For 10 crystals of two elements, we calculated the volumes per atom with PBE in the unnamed code, and the results are collected below. The mean atomic mass was worked out from the formula of each crystal, not from the calculations.

| crystal | structure | volume per atom (Å³) | mean atomic mass (u) |
|---|---|---|---|
| Hf2O3 | P2_1 | 13.4 | 81.0 |
| Si3B4 | P-6 | 13.8 | 18.2 |
| FePt | P4mm | 14.0 | 125.5 |
| AlRu2 | I4_1/amd | 15.2 | 76.4 |
| Al4Ni | P4/nmm | 15.8 | 33.3 |
| InH | P6_3/mmc | 16.4 | 57.9 |
| PtS | zinc blende | 19.9 | 113.6 |
| Hf2Si3 | P4/mmm | 20.4 | 88.2 |
| Zr2Si | antifluorite | 21.6 | 70.2 |
| CsRu4 | P6/mmm | 26.5 | 107.4 |

We see no consistent pattern between the mean atomic mass and the volume per atom among these entries. CsRu4 has the largest volume per atom in the table, at 26.5 Å³, while Hf2O3 has the smallest volume per atom, at 13.4 Å³.